Change in volume per atom and substitution energy across a set of point defects in crystals that contain copper

The table below lists the calculated change in volume per atom and substitution energy of 15 point defects in crystals that contain copper, obtained with PBE in GPAW.

```
crystal     crystal structure                      defect  change in volume (%)  substitution energy (eV)
ZnCuSe2                   R3m  In-doped, cell of 28 atoms                  2.80                      -1.5
Cu3Pd              Cu3Au type  Pt-doped, cell of 32 atoms                  0.07                      -0.1
Cu3AsSe4                I-42m  Sn-doped, cell of 32 atoms                  0.92                      -1.1
Cu2HgSiSe4                I-4  Ge-doped, cell of 32 atoms                  0.88                       0.3
MgCuP                    Pnma  Pb-doped, cell of 24 atoms                  9.64                       3.3
SrCuP                P6_3/mmc   S-doped, cell of 24 atoms                  0.20                      -0.2
Be2Cu             cubic Laves  Ni-doped, cell of 24 atoms                 -0.90                      -0.7
GaCd2CuSe4              I-42m  Zn-doped, cell of 32 atoms                 -0.34                       0.5
In2CuAgTe4                I-4  Pb-doped, cell of 32 atoms                  1.20                       0.8
CuI                  wurtzite  Te-doped, cell of 36 atoms                 -0.34                       0.5
Ti2CuS4                spinel  Ga-doped, cell of 28 atoms                  1.20                       0.1
Al3CuRu                  I4mm  Ge-doped, cell of 25 atoms                  0.65                       1.2
MgCu4Sn                 F-43m  Ga-doped, cell of 24 atoms                 -1.33                       0.2
CuSi2P3                  P3m1  Ge-doped, cell of 24 atoms                  1.41                      -0.2
GaInCu2Se4                I-4  Hg-doped, cell of 32 atoms                  1.28                       1.2
```

We find no consistent pattern linking the change in volume per atom to the substitution energy in this table. Of all entries, Pb-doped MgCuP shows the highest substitution energy, 3.3 eV, and In-doped ZnCuSe2 the lowest, -1.5 eV. Each defect is treated as neutral, and its energy is for atoms exchanged with the pure elements.